### Maximum zone-centre phonon frequency without LO shift, minimum optical phonon frequency and density of crystals of space group Cmm2 that contain oxygen

In this section I turn to 6 crystals of space group Cmm2 that contain oxygen. Their maximum zone-centre phonon frequency without LO shift, minimum optical phonon frequency and density, as listed below, come from calculations with PET-MAD-S 1.6 that I carried out in UPET.

| crystal | max. phonon at Γ, no LO shift (cm⁻¹) | min. optical phonon at Γ (cm⁻¹) | density (g/cm³) |
|---|---|---|---|
| WGe2SnO8 | 780.7 | 137 | 7.51 |
| HfGe2SnO8 | 826.5 | 100 | 7.32 |
| HfSiGe2O8 | 883.6 | 105 | 6.83 |
| TiGe2SnO8 | 811.6 | 119 | 5.93 |
| Nb2GeSnO8 | 817.5 | -89 | 5.72 |
| W2Se3O3 | 1001.3 | -65 | 4.87 |

Of the crystals in the table, WGe2SnO8 has the highest minimum optical phonon frequency, 137 cm⁻¹, and Nb2GeSnO8 the lowest, -89 cm⁻¹. On the whole, crystals with a higher minimum optical phonon frequency also have a higher density, although the rule is not without exceptions. A counterexample: TiGe2SnO8 (minimum optical phonon frequency 119 cm⁻¹, density 5.93 g/cm³) and HfGe2SnO8 (minimum optical phonon frequency 100 cm⁻¹, density 7.32 g/cm³). The minimum optical phonon frequency of TiGe2SnO8 is higher, yet its density is lower. A negative frequency in the table below is my shorthand for an imaginary one, and its presence tells us that this form of the structure is unstable.